## Point defects in crystals that contain selenium, calculated distance to the site's neighbours and change in volume per atom

The table lists the distance to the site's neighbours and change in volume per atom of 14 point defects in crystals that contain selenium, calculated with PBE+D3(BJ) in Quantum ESPRESSO.

```
crystal,crystal structure,defect,mean distance to neighbours (Å),change in volume (%)
SnSeS,P-3m1,"As-doped, cell of 24 atoms",2.749,-0.6
InSe,R3m,"Sn-doped, cell of 28 atoms",2.765,0.3
Pb2Se2C,I-4m2,"As-doped, cell of 25 atoms",2.794,3.6
GaSe,P6_3/mmc,"I-doped, +2.4% biaxial strain in the (0001) plane, cell of 32 atoms",2.800,0.0
Bi3Te2Se,P3m1,25% S,2.822,-0.6
Bi2Se3,R-3m,8.33% As,2.840,-1.7
Se,P3_221,"Br-doped, cell of 27 atoms",2.840,-1.0
TeSe5,C2,"I-doped, cell of 24 atoms",2.841,1.6
In4Se3S,C2/m,12.5% Pb,2.845,2.4
Bi2TeSe2,R-3m,12.5% As,2.865,-1.4
In8Te2Se3S3,P3m1,12.5% Pb,2.927,2.3
InSb3Te3Se3,R3m,16.7% Sn,2.931,-0.8
Bi4SeS,P-3m1,"Te-doped, cell of 36 atoms",3.112,1.6
Bi2Te2Se,R-3m,"25% Sb, −1% biaxial strain in the (0001) plane",3.121,-0.2
```

The change in volume per atom is largest for As-doped Pb2Se2C and smallest for Bi2Se3 with 8.33% As, at 3.6 % and −1.7 %. Knowing the change in volume per atom says little here about the distance to the site's neighbours. The change in volume per atom averages 1.4 % among the 4 crystals that contain sulfur and 0.0 % among the others.